# Crystals of space group Im-3: lattice parameter a, density and formation energy

Below are the lattice parameter a, density and formation energy of 11 crystals of space group Im-3. The calculations used SevenNet-0 as implemented in SevenNet 0.13.0.

```
crystal    a (Å)  density (g/cm³)  formation energy (eV/atom)
Al12W       7.59             3.86                      -0.116
CoP3        7.72             4.38                      -0.510
NbAl12      7.61             3.14                      -0.143
TaAl12      7.60             3.82                      -0.106
CoSb3       9.13             7.40                      -0.184
CoAs3       8.28             6.65                      -0.287
BaFe4Sb12   9.26             7.63                      -0.209
TiAl12      7.58             2.84                      -0.135
CaFe4Sb12   9.19             7.37                      -0.206
Al12Mo      7.58             3.20                      -0.142
LaFe4Sb12   9.19             7.79                      -0.254
```

The formation energy is highest for TaAl12, at -0.106 eV/atom, and lowest for CoP3, at -0.510 eV/atom. Compared pair by pair, the crystal whose lattice parameter a is larger usually has the lower formation energy. CaFe4Sb12 and CoP3 go against this tendency. CaFe4Sb12 has the larger lattice parameter a (9.19 Å against 7.72 Å), yet its formation energy is higher: -0.206 eV/atom against -0.510 eV/atom. TaAl12 and Al12Mo also go against the tendency. With 7.60 Å, TaAl12 has a larger lattice parameter a than Al12Mo with 7.58 Å. Its formation energy is nevertheless higher: -0.106 eV/atom against -0.142 eV/atom.